### Films that contain titanium: mean nearest-neighbour distance and surface energy

Computed with SevenNet-0 (SevenNet): mean nearest-neighbour distance and surface energy for 9 films that contain titanium.

| crystal | crystal structure | film | mean nearest-neighbour distance (Å) | surface energy (J/m²) |
|---|---|---|---|---|
| TiVO4(100) | P-42_1m | 9.2 Å | 1.834 | 0.50 |
| TiO2(010) | Pbca | 4.6 Å | 1.832 | 0.54 |
| TiGeO4(100) | Cmmm | 9.7 Å | 1.878 | 0.60 |
| TiGeSb(100) | P4/nmm | 7.4 Å | 2.705 | 0.98 |
| Ti2InN3(10-10) | P-3m1 | 10.6 Å | 2.001 | 1.03 |
| TiNbRu2(110) | Heusler | 8.7 Å | 2.589 | 1.32 |
| TiAl2(001) | Cmcm | 5.6 Å | 2.702 | 1.44 |
| Ti3Al2Ga(100) | C2/m | 4.2 Å | 2.728 | 1.89 |
| HfTiSi2(010) | P2_1/m | 3.7 Å | 2.573 | 1.91 |

A larger mean nearest-neighbour distance usually goes with a higher surface energy. An exception: TiGeSb(100) has a larger mean nearest-neighbour distance than HfTiSi2(010) (2.705 Å, 2.573 Å), and still its surface energy is lower (0.98 J/m², 1.91 J/m²). The surface energy ranges from 0.50 J/m² for TiVO4(100) to 1.91 J/m² for HfTiSi2(010). Mean surface energy: 0.55 J/m² for the 3 crystals that contain oxygen, 1.43 J/m² for the others. The mean nearest-neighbour distance of TiNbRu2(110) and HfTiSi2(010) is nearly the same, 2.589 Å vs 2.573 Å, while the surface energy is 1.32 J/m² vs 1.91 J/m².